A table of density of states near the Fermi level, defect formation energy and maximum shift of a host atom for carbon interstitials

The table lists the density of states near the Fermi level, defect formation energy and maximum shift of a host atom of 11 carbon interstitials, which I calculated with PBEsol in VASP 6.6.1.

| crystal | crystal structure | defect | DOS within 0.4 eV of the Fermi level (states/eV per atom) | defect formation energy (eV) | max. shift of a host atom (Å) |
|---|---|---|---|---|---|
| HfNi5 | F-43m | C interstitial, cell of 25 atoms | 0.94 | 1.060 | 0.4 |
| WMoSiC | P3m1 | C interstitial, cell of 37 atoms | 0.40 | 1.544 | 0.1 |
| Ti8N5 | P-4m2 | C interstitial, cell of 27 atoms | 0.54 | −1.740 | 2.9 |
| AlCuIr | Pmmm | C interstitial, cell of 25 atoms | 0.32 | 1.450 | 1.1 |
| Si4Ge3Sn2C3 | Pmm2 | C interstitial, cell of 25 atoms | 0.07 | 1.788 | 1.4 |
| HfMo2 | cubic Laves | C interstitial, cell of 25 atoms | 0.62 | 1.317 | 0.5 |
| Ti2InC | P6_3/mmc | C interstitial, cell of 33 atoms | 0.44 | 2.690 | 0.2 |
| Hf5C4N | R-3m | C interstitial, cell of 31 atoms | 0.21 | 4.515 | 0.6 |
| Zr3NbC4 | R-3m | C interstitial, cell of 33 atoms | 0.26 | 3.767 | 0.3 |
| Nb2CN | Pmmn | C interstitial, cell of 33 atoms | 0.39 | 4.288 | 0.4 |
| HfN | rock salt | C interstitial, cell of 33 atoms | 0.27 | 4.377 | 1.4 |

The highest defect formation energy I found is that of the C interstitial in Hf5C4N (4.515 eV). The lowest defect formation energy is that of the C interstitial in Ti8N5 (−1.740 eV). In general, where the defect formation energy is higher, the density of states near the Fermi level tends to be lower. One exception is the C interstitial in Ti2InC: its defect formation energy is higher than that of the C interstitial in AlCuIr (2.690 eV against 1.450 eV), yet its density of states near the Fermi level is higher (0.44 states/eV per atom against 0.32 states/eV per atom). Averaged over the 6 crystals that contain carbon, the defect formation energy is 3.099 eV, against 1.293 eV for the rest. The defects are neutral, and their energies refer to atoms exchanged with the pure elements.